Calculated formation energy and mean nearest-neighbour distance of crystals of space group Amm2

For 6 crystals of space group Amm2 we calculated the formation energy and mean nearest-neighbour distance with MACE-MPA-0 in MACE. The values are set out in the following table.

```
crystal,formation energy (eV/atom),mean nearest-neighbour distance (Å)
Ba2SrTi3O9,-3.25,2.063
Hf3NbN2,-1.21,2.206
Ti2Co3Si3Ge,-0.48,2.393
Zn2Cd2SeS3,-0.70,2.443
Zr3Co2WSi3,-0.73,2.522
Ca4Mg7Zn,-0.13,3.182
```

Ca4Mg7Zn shows the highest formation energy in the table, at −0.13 eV/atom, whilst Ba2SrTi3O9 shows the lowest, at −3.25 eV/atom. There is a general tendency for the mean nearest-neighbour distance to be larger where the formation energy is higher. Ti2Co3Si3Ge and Zr3Co2WSi3 are an exception: the formation energy of Ti2Co3Si3Ge is higher (−0.48 eV/atom against −0.73 eV/atom), but its mean nearest-neighbour distance of 2.393 Å is smaller than that of Zr3Co2WSi3 (2.522 Å).